### Calculated mean nearest-neighbour distance, energy above the bulk and ionisation energy of sheets that contain selenium

This table holds calculated mean nearest-neighbour distance, energy above the bulk and ionisation energy for 10 sheets that contain selenium. The calculations used LDA as implemented in GPAW.

```json
[
  {"crystal": "Bi2TeSe2", "form": "2 layers", "mean nearest-neighbour distance (Å)": 2.911, "energy above the bulk (J/m²)": 0.29, "ionisation energy (eV)": 5.7},
  {"crystal": "ZrSe2", "form": "4 layers", "mean nearest-neighbour distance (Å)": 2.653, "energy above the bulk (J/m²)": 0.29, "ionisation energy (eV)": 5.6},
  {"crystal": "HfSe2", "form": "5 layers", "mean nearest-neighbour distance (Å)": 2.635, "energy above the bulk (J/m²)": 0.27, "ionisation energy (eV)": 5.5},
  {"crystal": "HfSeS", "form": "2 layers", "mean nearest-neighbour distance (Å)": 2.552, "energy above the bulk (J/m²)": 0.22, "ionisation energy (eV)": 5.8},
  {"crystal": "WSe2", "form": "2 layers", "mean nearest-neighbour distance (Å)": 2.507, "energy above the bulk (J/m²)": 0.20, "ionisation energy (eV)": 5.2},
  {"crystal": "MoSe2", "form": "4 layers", "mean nearest-neighbour distance (Å)": 2.500, "energy above the bulk (J/m²)": 0.22, "ionisation energy (eV)": 5.2},
  {"crystal": "PtSe2", "form": "2 layers", "mean nearest-neighbour distance (Å)": 2.487, "energy above the bulk (J/m²)": 0.43, "ionisation energy (eV)": 5.0},
  {"crystal": "AlSe", "form": "2 layers", "mean nearest-neighbour distance (Å)": 2.431, "energy above the bulk (J/m²)": 0.13, "ionisation energy (eV)": 5.8},
  {"crystal": "GaSe", "form": "single layer", "mean nearest-neighbour distance (Å)": 2.428, "energy above the bulk (J/m²)": 0.15, "ionisation energy (eV)": 6.1},
  {"crystal": "Ga2SeS", "form": "4 layers", "mean nearest-neighbour distance (Å)": 2.385, "energy above the bulk (J/m²)": 0.14, "ionisation energy (eV)": 5.8}
]
```

A larger mean nearest-neighbour distance mostly goes with a higher energy above the bulk in this table. One case against the trend: for HfSe2 the mean nearest-neighbour distance is 2.635 Å and the energy above the bulk is 0.27 J/m², for PtSe2 the mean nearest-neighbour distance is 2.487 Å and the energy above the bulk is 0.43 J/m². The larger mean nearest-neighbour distance here comes with the lower energy above the bulk.